### Calculated density and shear modulus of crystals that contain titanium

This report covers 6 crystals that contain titanium. Their density and shear modulus were obtained from r2SCAN+D3(BJ)-ATM calculations carried out in the unnamed code and are given in the following table. The mean atomic mass is included for reference. It is obtained from the formula and does not depend on the calculations.

```
crystal  structure  density (g/cm³)  mean atomic mass (u)  shear modulus (GPa)
Hf3TiN4       Cmmm           11.984                  79.9                174.2
TiSiO4     P-42_1m            4.302                  23.3                158.6
TiAl2Ag     P4/mmm            5.470                  52.4                 56.4
TiSiO4       F-43m            1.898                  23.3                 27.4
HfTiS4       P-3m1            4.681                  59.1                 27.4
ZrTiS4       P-3m1            3.500                  44.6                 26.8
```

- Among all entries, the shear modulus is highest for Hf3TiN4, with 174.2 GPa, and lowest for ZrTiS4, with 26.8 GPa.
- In general, the higher the shear modulus, the higher the density, with some exceptions.
- This does not hold for TiSiO4 (P-42_1m) and TiAl2Ag. The shear modulus is 158.6 GPa for TiSiO4 (P-42_1m) and 56.4 GPa for TiAl2Ag, while the density is 4.302 g/cm³ and 5.470 g/cm³, so the density of TiSiO4 (P-42_1m) is lower.